# A table of minimum optical phonon frequency and band gap for crystals of three elements

Here we look at 7 crystals of three elements. Their minimum optical phonon frequency and band gap were calculated with rVV10, using the unnamed plane-wave code, and are given in the table.

```
crystal          min. optical phonon at Γ (cm⁻¹)  band gap (eV)
GeSb2S4 (I-4m2)                          -168.38           0.00
CoPbH3 (Cmcm)                             -58.85           0.00
WSn3Te8 (P-6m2)                           -38.18           0.00
Ag2ReCl6 (R-3)                             17.19           0.67
SnSO4 (Pnma)                               21.28           3.65
NbBr3O (C2/m)                              31.26           1.26
SnBr2F2 (Cmmm)                             50.10           0.85
```

The highest minimum optical phonon frequency we found belongs to SnBr2F2, at 50.10 cm⁻¹. The lowest belongs to GeSb2S4, at -168.38 cm⁻¹. When we compare the band gap with the minimum optical phonon frequency, we see that a larger band gap usually comes with a higher minimum optical phonon frequency. One case that goes against this is SnSO4 compared with SnBr2F2. With a band gap of 3.65 eV against 0.85 eV, SnSO4 has the larger band gap, but its minimum optical phonon frequency of 21.28 cm⁻¹ is lower than the 50.10 cm⁻¹ of SnBr2F2. In the phonon table, a negative frequency stands for an imaginary one, which means the structure is not stable in this form.